Table contents: effective hole mass and band gap of 6 crystals that contain silver, from LDA calculations performed with CP2K. Geometries were taken from a preceding PBEsol relaxation. Mean atomic mass is determined by the formula and was not computed.

| crystal | structure | mean atomic mass (u) | hole mass (mₑ) | band gap (eV) |
|---|---|---|---|---|
| NaSc2AgO4 | C2/m | 36 | 1.9 | 2.3 |
| Zn2GaAgO4 | P2/m | 47 | 0.6 | 0.6 |
| NaAgCl2 | P4/mmm | 50 | 0.6 | 0.9 |
| In2Ag2GeS6 | Cc | 65 | 0.9 | 0.6 |
| Ag3AsS3 | R3c | 71 | 0.5 | 0.8 |
| Cs2AgSbCl6 | Fm-3m | 71 | 0.3 | 1.0 |

Crystals with a higher mean atomic mass tend to have a smaller effective hole mass. For In2Ag2GeS6 and Zn2GaAgO4 the trend does not hold: In2Ag2GeS6 has the higher mean atomic mass (65 u, 47 u for Zn2GaAgO4), and its effective hole mass of 0.9 mₑ is larger than the 0.6 mₑ of Zn2GaAgO4. The effective hole mass of NaSc2AgO4, 1.9 mₑ, is the maximum of the set. The minimum, 0.3 mₑ, belongs to Cs2AgSbCl6. It is not established by these calculations that all listed crystals can be synthesised, and some of them exist only as models.